Crystals that contain palladium and their calculated volume per atom and formation energy

The table lists the volume per atom and formation energy of 9 crystals that contain palladium, calculated with MACE-MPA-0 in MACE 0.3.16. The mean atomic mass is not a calculated result but follows directly from the chemical formula.

| crystal | structure | mean atomic mass (u) | volume per atom (Å³) | formation energy (eV/atom) |
|---|---|---|---|---|
| Ni3Pd2Pt3Si4 | Pm | 90.54 | 13.436 | -0.5915 |
| Ni7PdSi8 | Cm | 46.37 | 12.422 | -0.5022 |
| PdO | P4_2/mmc | 61.21 | 12.977 | -0.5756 |
| Fe4Co3Pd | P4/mmm | 63.32 | 12.294 | -0.0215 |
| PdBiSe | P2_13 | 131.46 | 23.168 | -0.3866 |
| PdO | rock salt | 61.21 | 11.538 | -0.1170 |
| Pd4SiGe | C2/m | 87.73 | 15.161 | -0.5114 |
| AuPd3Pt | Pmmn | 142.26 | 15.971 | -0.0434 |
| NiPdSi | P-62m | 64.40 | 12.724 | -0.6218 |

In terms of volume per atom, PdBiSe (23.168 Å³) and PdO (rock salt) (11.538 Å³) mark the two ends of the range. In general, the mean atomic mass is higher where the volume per atom is larger, although the trend is not strict. The tendency does not hold for Ni7PdSi8 compared with PdO (rock salt). Although the volume per atom of Ni7PdSi8 is larger, 12.422 Å³ as opposed to 11.538 Å³, its mean atomic mass of 46.37 u is lower than the 61.21 u of PdO (rock salt).